# Point defects in crystals that contain nitrogen and their density of states near the Fermi level, change in volume per atom and substitution energy

We consider here 7 point defects in crystals that contain nitrogen, whose density of states near the Fermi level, change in volume per atom and substitution energy were computed with PBEsol in the unnamed code and are listed in the table that follows.

```
crystal  crystal structure                                                               defect  DOS within 0.4 eV of the Fermi level (states/eV per atom)  change in volume (%)  substitution energy (eV)
HfTiN2               P-6m2                                            W-doped, cell of 36 atoms                                                       0.30                 0.098                     2.853
VWN2                  Imm2                                           Nb-doped, cell of 32 atoms                                                       0.47                 1.537                     0.532
TiN                 I4/mmm  S-doped, +0.75% biaxial strain in the (001) plane, cell of 32 atoms                                                       0.41                 1.700                     2.877
Ti2InN            P6_3/mmc                                           Se-doped, cell of 32 atoms                                                       0.56                 4.489                     4.013
Hf5C2N3               R-3m                                            B-doped, cell of 30 atoms                                                       0.23                 0.760                     1.068
In5P3N2                R3m                                           Pb-doped, cell of 30 atoms                                                       0.11                 1.259                     1.145
WMoN2                P-3m1                                            V-doped, cell of 36 atoms                                                       0.46                -0.765                    -1.810
```

No crystal in the table exceeds Se-doped Ti2InN in substitution energy (4.013 eV), and none falls below V-doped WMoN2 (-1.810 eV). A larger change in volume per atom tends to accompany a higher substitution energy in this table. Compare Nb-doped VWN2 with W-doped HfTiN2. With 1.537 % against 0.098 %, Nb-doped VWN2 has a larger change in volume per atom, yet its substitution energy of 0.532 eV is lower than the 2.853 eV of W-doped HfTiN2. Those crystals that contain titanium, 3 in number, average 3.248 eV in substitution energy, whereas the rest average 0.234 eV. Each defect is treated as neutral, with its energy referred to the pure elements as the source or sink of atoms.